For this exercise we computed the formation energy, minimum optical phonon frequency, minimum direct gap and volume per atom of 8 crystals of space group R-3m that contain chlorine with LDA, using VASP, and collected the results in the following table.

```
crystal    formation energy (eV/atom)  min. optical phonon at Γ (cm⁻¹)  minimum direct gap (eV)  volume per atom (Å³)
Na2ICl                          −1.72                             85.5                     2.95                  25.5
Li2ICl                          −1.71                             79.3                     3.15                  20.0
Ba2PCl                          −1.79                             77.5                     0.84                  32.6
Rb2ICl                          −1.93                             70.7                     3.63                  38.3
CsICl2                          −1.44                             53.7                     2.39                  31.4
Cs2ICl                          −1.97                             52.9                     3.84                  44.6
Li5Br2Cl3                       −1.94                             51.7                     5.17                  16.7
Tl2ICl                          −0.90                             40.7                     1.54                  33.7
```

As for the minimum direct gap, the two ends of the range are marked by Li5Br2Cl3 with 5.17 eV and by Ba2PCl with 0.84 eV. There is a general tendency in the table for the minimum direct gap to decrease as the formation energy increases. Contrary to this tendency, Li2ICl has a higher formation energy than Ba2PCl (−1.71 eV/atom against −1.79 eV/atom), while its minimum direct gap is larger (3.15 eV against 0.84 eV).

Keep in mind that LDA usually gives slightly smaller volumes than measured, and therefore slightly too high densities.